## Results for films with (001) faces: density of states near the Fermi level and work function

This entry records the density of states near the Fermi level and work function of 19 films with (001) faces. The values came from LDA calculations run in SIESTA 5.4.2. The crystal structures had been relaxed with PBEsol before these calculations.

```
crystal,crystal structure,film,DOS within 0.2 eV of the Fermi level (states/eV per atom),work function (eV)
NiB(001),Cmcm,10.4 Å,0.29,5.347
Al9Rh2(001),P2_1/c,13.0 Å,0.36,4.323
NiSi(001),P2_13,6.7 Å,0.38,4.749
HfTiSi4(001),C2/m,6.4 Å,0.41,4.779
Ti2VC3(001),Immm,9.0 Å,0.45,3.494
Sn4S5(001),I4/m,11.1 Å,0.46,4.834
Pt2BiAs3(001),–,"11 Å, Bi at the surface",0.48,3.987
Al2Ni(001),–,"12 Å, Ni at the surface",0.55,4.252
NiGe(001),Pnma,5.7 Å,0.55,4.470
ScGe(001),Cmcm,11.2 Å,0.56,3.656
Ta2NbC3(001),Immm,4.7 Å,0.68,4.185
NbH(001),I4/mmm,7.9 Å,0.81,3.402
FeCo(001),Imma,15.9 Å,0.83,4.878
Zr2N(001),rutile,6.6 Å,0.89,2.716
Fe2Si(001),I4/mmm,8.8 Å,1.07,4.562
Co5Ni(001),P2/m,12.0 Å,1.17,5.156
Co2Ni3(001),Immm,6.1 Å,1.26,4.259
Ta2V(001),Fmmm,6.6 Å,1.29,4.647
Ru(001),fcc,9.4 Å,1.47,4.948
```

The highest density of states near the Fermi level in the table was found for Ru(001), at 1.47 states/eV per atom. The lowest density of states near the Fermi level was that of NiB(001), at 0.29 states/eV per atom. The work function and the density of states near the Fermi level did not follow each other in any clear way here.

The mean density of states near the Fermi level was 1.09 states/eV per atom among the 3 crystals that contain cobalt and 0.67 states/eV per atom among the rest. Similar work function did not mean similar density of states near the Fermi level here. For Ta2NbC3(001) and Co2Ni3(001) the work function was 4.185 eV and 4.259 eV, while the density of states near the Fermi level was 0.68 states/eV per atom and 1.26 states/eV per atom.